### The maximum zone-centre phonon frequency without LO shift and Poisson's ratio of crystals of two elements

The following table presents calculated values of the maximum zone-centre phonon frequency without LO shift and Poisson's ratio for 9 crystals of two elements. The calculations were performed in VASP 6.6.1 with optB86b-vdW.

| crystal | max. phonon at Γ, no LO shift (cm⁻¹) | Poisson's ratio |
|---|---|---|
| VC (rock salt) | 556 | 0.22 |
| WS2 (P6_3/mmc) | 433 | 0.21 |
| AlP (zinc blende) | 432 | 0.27 |
| SiGe (zinc blende) | 399 | 0.21 |
| AlAs (zinc blende) | 351 | 0.27 |
| GaSb (zinc blende) | 215 | 0.25 |
| InAs (zinc blende) | 204 | 0.29 |
| CdSe (zinc blende) | 163 | 0.37 |
| ThSn3 (Cu3Au type) | 137 | 0.31 |

In most cases, a higher Poisson's ratio is accompanied by a lower maximum zone-centre phonon frequency without LO shift. The tendency does not hold for VC and SiGe. The Poisson's ratio is 0.22 for VC and 0.21 for SiGe, but the maximum zone-centre phonon frequency without LO shift of VC, 556 cm⁻¹, is higher than the 399 cm⁻¹ of SiGe.